## Table of band gaps for crystals that contain carbon

Using the unnamed code with r2SCANh, the band gaps were calculated for 6 crystals that contain carbon. The table shows the results. Before these calculations, the structures had been relaxed with another method, HSE06+D3. One column is not a calculated result: the mean atomic mass, which is fixed by the formula.

```
crystal            band gap (eV)  mean atomic mass (u)
CF4 (C2/c)                  11.5                 17.60
SiH9C3Cl (P2_1/m)            7.1                  7.76
SnH9C3Cl (P2_1/m)            5.9                 14.23
PbH9C3Cl (P2_1/m)            5.0                 20.55
CS14 (R-3m)                  3.4                 30.72
H3C4S2NO (P-1)               1.9                 13.20
```

For the band gap, the extremes are CF4 at 11.5 eV and H3C4S2NO at 1.9 eV. No clear connection between mean atomic mass and band gap appears among the crystals listed.